In this exercise we examine 9 crystals of space group R3m. The table reports their elastic constant C13 and maximum zone-centre phonon frequency without LO shift, each calculated with SevenNet-l3i5 as implemented in SevenNet.

| crystal | C13 (GPa) | max. phonon at Γ, no LO shift (cm⁻¹) |
|---|---|---|
| ZrNb2Co7Mo3 | 176 | 334.75 |
| Ti3Co8W | 136 | 369.11 |
| Cu2AgPt | 110 | 238.70 |
| Al2GaB2N5 | 107 | 1103.56 |
| AlNiIrRu | 103 | 365.48 |
| CoPtSeO | 75 | 613.02 |
| HfTiPb2O6 | 66 | 780.26 |
| Cd5Se4S | 33 | 251.11 |
| Ga5BiSb4 | 11 | 177.82 |

Among these crystals, ZrNb2Co7Mo3 has the highest elastic constant C13 and Ga5BiSb4 the lowest. No clear tendency links the elastic constant C13 with the maximum zone-centre phonon frequency without LO shift in this set of crystals.